For 15 crystals that contain manganese we computed the volume per atom, density, magnetocrystalline anisotropy energy and orbital moment of the most magnetic element at the r2SCAN level in the unnamed plane-wave code. The results are given in the following table.

```
crystal,volume per atom (Å³),density (g/cm³),"magnetic anisotropy, positive for an easy axis (meV/atom)",orbital moment of the most magnetic element (μB)
Mn4Co3Pt (P4/mmm),12.4,9.92,0.3101,0.01
MnNiSn (P6_3/mmc),15.3,8.42,0.0459,0.01
Mn3Ge2Sn (P6/mmm),16.2,7.34,0.0425,0.01
Mn4Co3Pd (P4/mmm),12.4,8.42,0.0313,0.01
SrMnSO6 (P312),11.7,4.27,0.0090,-0.02
SrMnSeO6 (P312),12.5,4.68,0.0061,-0.02
MnB2 (P6/mmm),7.9,5.38,0.0047,0.00
MnCoRhGe (F-43m),12.8,9.39,0.0000,0.02
MnInPd2 (Heusler),16.2,9.81,0.0000,0.01
BaMnF6 (R-3m),13.8,4.62,-0.0054,-0.02
BaSrMn2F12 (R-3m),13.0,4.48,-0.0056,-0.02
SrMnF6 (R-3m),12.4,4.31,-0.0059,-0.02
MnInNiRh (Pmmm),14.6,9.39,-0.0935,0.01
MnGaNiRh (Pmmm),13.0,9.12,-0.1099,0.01
MnAlNiRh (Pmmm),12.9,7.82,-0.1105,0.01
```

Of all the crystals listed, Mn4Co3Pt has the highest magnetocrystalline anisotropy energy at 0.3101 meV/atom, while MnAlNiRh has the lowest at -0.1105 meV/atom. In this table there is no clear relation between the magnetocrystalline anisotropy energy and the volume per atom. On average, the magnetocrystalline anisotropy energy is 0.1138 meV/atom for the 3 crystals that contain cobalt and -0.0186 meV/atom for all others.